## Selenium-doped crystals: distance to the site's neighbours, gap between filled and empty levels and substitution energy

Here we collect the distance to the site's neighbours, gap between filled and empty levels and substitution energy of 8 selenium-doped crystals. The values come from calculations with r2SCAN+D3(BJ), run in the unnamed plane-wave code.

| crystal | crystal structure | defect | mean distance to neighbours (Å) | gap between filled and empty levels (eV) | substitution energy (eV) |
|---|---|---|---|---|---|
| SrSiO3 | cubic perovskite | Se-doped, cell of 40 atoms | 2.332 | 2.886 | 7.5 |
| NbGaO4 | C2/m | Se-doped, cell of 36 atoms | 2.358 | 2.293 | 5.2 |
| SiB3 | Imma | Se-doped, cell of 64 atoms | 2.065 | 1.194 | 0.4 |
| SrBi2O6 | P-31m | Se-doped, cell of 27 atoms | 2.626 | 0.778 | 2.3 |
| GeO2 | P4_2/mnm | Se-doped, cell of 48 atoms | 1.990 | 2.205 | 5.5 |
| SiS2 | CdI2 type | Se-doped, cell of 54 atoms | 2.417 | 1.597 | 0.6 |
| GaIn4SbP4 | R3m | Se-doped, cell of 30 atoms | 2.683 | 0.000 | 0.3 |
| ZnSnP2 | I-42d | Se-doped, cell of 40 atoms | 2.542 | 0.934 | 2.6 |

In this table, the distance to the site's neighbours of Se-doped GaIn4SbP4 is the largest, at 2.683 Å. That of Se-doped GeO2 is the smallest, at 1.990 Å. There is an inverse trend between the distance to the site's neighbours and the gap between filled and empty levels. Crystals with a larger distance to the site's neighbours mostly show a smaller gap between filled and empty levels. Se-doped SrSiO3 and Se-doped GeO2 break the pattern. The distance to the site's neighbours is 2.332 Å for Se-doped SrSiO3 and 1.990 Å for Se-doped GeO2. The gap between filled and empty levels is 2.886 eV for Se-doped SrSiO3 and 2.205 eV for Se-doped GeO2, so that of Se-doped SrSiO3 is larger. Only neutral defects are considered. The energies are for atoms exchanged with the pure elements.